# Table: band gaps of crystals of space group I4_1/a

This entry records the band gaps of 7 crystals of space group I4_1/a. The values came from LDA calculations run in GPAW. The calculations started from structures already relaxed with r2SCAN. Mean atomic masses were taken from the formulas, not from the calculations.

<table>
<tr><th>crystal</th><th>mean atomic mass (u)</th><th>band gap (eV)</th></tr>
<tr><td>HfGeO4</td><td>53</td><td>4.161</td></tr>
<tr><td>YNbO4</td><td>41</td><td>3.824</td></tr>
<tr><td>YVO4</td><td>34</td><td>2.722</td></tr>
<tr><td>CaCu2O4</td><td>33</td><td>0.603</td></tr>
<tr><td>AuSn4</td><td>134</td><td>0.000</td></tr>
<tr><td>TiNbO4</td><td>34</td><td>0.000</td></tr>
<tr><td>HfV2H4</td><td>41</td><td>0.000</td></tr>
</table>

No clear tendency linked the mean atomic mass to the band gap among these crystals. With LDA, calculated band gaps usually came out smaller than measured values.